# Germanium-doped crystals, calculated change in volume per atom and distance to the site's neighbours

The change in volume per atom and distance to the site's neighbours below were calculated for 20 germanium-doped crystals with r2SCAN, using the unnamed code.

| crystal | crystal structure | defect | change in volume (%) | mean distance to neighbours (Å) |
|---|---|---|---|---|
| TiO2 | I4_1/amd | Ge-doped, cell of 30 atoms | 5.98 | 2.51 |
| Nb2WSi3C6 | P3m1 | Ge-doped, cell of 48 atoms | 3.19 | 2.20 |
| Cu2ZnSnS4 | I-42m | Ge-doped, cell of 32 atoms | 2.31 | 2.58 |
| Ga2S3 | P6_1 | Ge-doped, cell of 30 atoms | 1.17 | 2.41 |
| FeNi3 | Cu3Au type | Ge-doped, cell of 32 atoms | 1.00 | 2.52 |
| GaIn2SbAs2 | P3m1 | Ge-doped, cell of 36 atoms | 0.70 | 2.66 |
| GaAgO2 | Pna2_1 | Ge-doped, cell of 32 atoms | 0.64 | 1.76 |
| GaInN2 | Cm | Ge-doped, cell of 36 atoms | 0.56 | 1.92 |
| Al2GaInN4 | P-42m | Ge-doped, +1% biaxial strain in the (001) plane, cell of 32 atoms | 0.51 | 1.92 |
| ZrTi2NbSi8 | Cm | Ge-doped, cell of 48 atoms | 0.41 | 2.56 |
| Mo5Si3 | I4/mcm | Ge-doped, cell of 48 atoms | 0.36 | 2.59 |
| AlGa4InAs6 | Cm | Ge-doped, cell of 36 atoms | 0.15 | 2.46 |
| Sr2As | I4/mmm | Ge-doped, cell of 30 atoms | 0.02 | 3.35 |
| Al4SbAsP2 | Pm | Ge-doped, cell of 32 atoms | 0.00 | 2.44 |
| InAs | wurtzite | Ge-doped, cell of 36 atoms | -0.28 | 2.53 |
| GaFe3 | Fm-3m | Ge-doped, cell of 32 atoms | -0.34 | 2.50 |
| In4SeS5 | C2 | Ge-doped, cell of 40 atoms | -0.40 | 2.59 |
| SnS | Pnma | Ge-doped, cell of 32 atoms | -1.06 | 2.76 |
| ScInCdO4 | R3m | Ge-doped, cell of 28 atoms | -1.78 | 2.00 |
| AlInBiP | Pm | Ge-doped, cell of 32 atoms | -2.00 | 2.57 |

The distance to the site's neighbours is largest for Ge-doped Sr2As, at 3.35 Å, and smallest for Ge-doped GaAgO2, at 1.76 Å. Distance to the site's neighbours and change in volume per atom are not clearly related in these data.